# Crystals of space group R-3m: mean nearest-neighbour distances

The mean nearest-neighbour distances of 16 crystals of space group R-3m were calculated with PBE in VASP and are listed below. The mean atomic mass follows directly from the formula and was not calculated.

| crystal | mean nearest-neighbour distance (Å) | mean atomic mass (u) |
|---|---|---|
| Al3GaH12 | 1.7307 | 10.17 |
| Al2FeB6 | 1.9182 | 19.41 |
| MgAl2N2 | 2.0181 | 21.26 |
| Li3NbFe3O8 | 2.0565 | 27.28 |
| MgGa2N2 | 2.0819 | 38.35 |
| ZrNb4C2N3 | 2.2215 | 52.89 |
| Hf2NO | 2.2479 | 96.75 |
| Fe2Co4SiPb | 2.3826 | 72.84 |
| NaBiO2 | 2.4694 | 65.99 |
| In2Fe3 | 2.5820 | 79.43 |
| MnCdS2 | 2.6386 | 57.87 |
| V3Sb2 | 2.6644 | 79.27 |
| EuZnS2 | 2.7005 | 70.37 |
| Mg2AsCl | 2.7237 | 39.75 |
| BaPbCl2F2 | 2.8430 | 75.57 |
| Na4Tl2SeC | 2.8860 | 73.96 |

Na4Tl2SeC has the largest mean nearest-neighbour distance in the table, 2.8860 Å, and Al3GaH12 the smallest, 1.7307 Å. Crystals with a higher mean atomic mass mostly have a larger mean nearest-neighbour distance as well. Counterexample: Hf2NO and Mg2AsCl. Mean atomic mass: 96.75 u and 39.75 u. Mean nearest-neighbour distance: 2.2479 Å and 2.7237 Å. So Hf2NO has the higher mean atomic mass and yet the smaller mean nearest-neighbour distance. The mean atomic mass of Fe2Co4SiPb, 72.84 u, is close to that of Na4Tl2SeC, 73.96 u. Their mean nearest-neighbour distances, 2.3826 Å and 2.8860 Å, are not.